**Calculated effective electron mass, band gap and effective hole mass of crystals that contain thallium**

The table below lists the effective electron mass, band gap and effective hole mass of 9 crystals that contain thallium, calculated at the GLLB-SC level with GPAW. Before these calculations, all structures had been relaxed using PBEsol.

| crystal | structure | electron mass (mₑ) | band gap (eV) | hole mass (mₑ) |
|---|---|---|---|---|
| Tl2ICl | Amm2 | 0.38 | 2.730 | 0.365 |
| TlCl | Cmcm | 0.33 | 4.016 | 0.530 |
| TlBiBr4 | Cmmm | 0.47 | 2.457 | 0.560 |
| Tl2SiF6 | Fm-3m | 0.59 | 8.090 | 1.541 |
| TlBiCl4 | Cmmm | 0.62 | 3.201 | 0.680 |
| YTlS2 | R-3m | 0.97 | 2.701 | 0.353 |
| Tl3AsS3 | R3m | 0.38 | 1.752 | 0.466 |
| TlBiI4 | Cmmm | 0.35 | 1.758 | 0.447 |
| InTlTe2 | I4/mcm | 0.17 | 0.647 | 0.342 |

- Tl2SiF6 shows the largest band gap in the table, at 8.090 eV, whilst InTlTe2 shows the smallest, at 0.647 eV.
- On the whole, crystals with a larger band gap also have a larger effective hole mass.
- This does not hold for every pair. YTlS2 has the larger band gap (2.701 eV against 1.752 eV for Tl3AsS3), yet its effective hole mass is smaller: 0.353 mₑ against 0.466 mₑ.
- Down one group of the periodic table, the band gap drops step by step: TlBiCl4 3.201 eV, TlBiBr4 2.457 eV, TlBiI4 1.758 eV.